We calculated the mean nearest-neighbour distance, formation energy and density of 7 crystals that contain selenium with PBEsol in VASP 6.6.1 and give the results in the table. Unlike the other columns, the mean atomic mass comes from the formula, not from the calculations.

| crystal | structure | mean atomic mass (u) | mean nearest-neighbour distance (Å) | formation energy (eV/atom) | density (g/cm³) |
|---|---|---|---|---|---|
| MoSeO4 | Cmmm | 40 | 1.9827 | -1.1639 | 5.769 |
| Re2MoSeO12 | P4mm | 46 | 1.7891 | -1.3887 | 5.392 |
| TiSe2 | P4_2/nmc | 69 | 2.5475 | -0.7889 | 5.530 |
| Cu3AsSe3 | R3c | 72 | 2.4126 | -0.0671 | 6.414 |
| Ge3Sn2TeSe2S2 | Cm | 80 | 2.6122 | -0.2731 | 5.482 |
| Zn2Hg2TeSe2S | P3m1 | 106 | 2.4934 | -0.3508 | 6.774 |
| Gd2SeS | R-3m | 106 | 2.7869 | -2.0793 | 7.878 |

On the whole, the mean nearest-neighbour distance rises with the mean atomic mass: where the mean atomic mass is higher, the mean nearest-neighbour distance tends to be larger too. Zn2Hg2TeSe2S and Ge3Sn2TeSe2S2 go the other way. Although the mean atomic mass of Zn2Hg2TeSe2S is higher (106 u versus 80 u), its mean nearest-neighbour distance of 2.4934 Å is smaller than the 2.6122 Å found for Ge3Sn2TeSe2S2. No crystal here has a mean nearest-neighbour distance above that of Gd2SeS, which is 2.7869 Å, and none has one below that of Re2MoSeO12, which is 1.7891 Å.